Table of effective hole mass, effective electron mass and density for crystals that contain gallium

The table lists 7 crystals that contain gallium with their effective hole mass, effective electron mass and density. Every value comes from my PBE calculations in VASP.

| crystal | structure | hole mass (mₑ) | electron mass (mₑ) | density (g/cm³) |
|---|---|---|---|---|
| Al2Ga3In3P8 | C2 | 0.215 | 0.12 | 3.9 |
| Al5GaSb5As | Pmm2 | 0.260 | 0.08 | 4.2 |
| Al2Ga2InP5 | Cm | 0.272 | 0.37 | 3.5 |
| Sc8AlGaN10 | P-1 | 0.410 | 0.29 | 4.5 |
| AlGaBi2O6 | R3 | 1.826 | 0.52 | 8.4 |
| LaAl2GaO6 | R3 | 2.140 | 0.37 | 5.5 |
| Sc2AlGa3In2O12 | R3 | 5.115 | 0.30 | 5.6 |

I see a general trend: a higher density usually comes with a larger effective hole mass. Al2Ga3In3P8 and Al2Ga2InP5 don't fit the trend. Although Al2Ga3In3P8 has the higher density (3.9 g/cm³ versus 3.5 g/cm³), its effective hole mass is smaller: 0.215 mₑ against 0.272 mₑ. Take LaAl2GaO6 and Sc2AlGa3In2O12: the density hardly differs (5.5 g/cm³ against 5.6 g/cm³), while the effective hole mass goes from 2.140 mₑ to 5.115 mₑ. Of all the crystals here, AlGaBi2O6 has the highest density, 8.4 g/cm³, and Al2Ga2InP5 the lowest density, 3.5 g/cm³. For the 3 crystals that contain oxygen I get a mean density of 6.5 g/cm³, against 4.0 g/cm³ for all the others. I would expect the measured densities to be a bit higher, since PBE usually gives slightly larger volumes.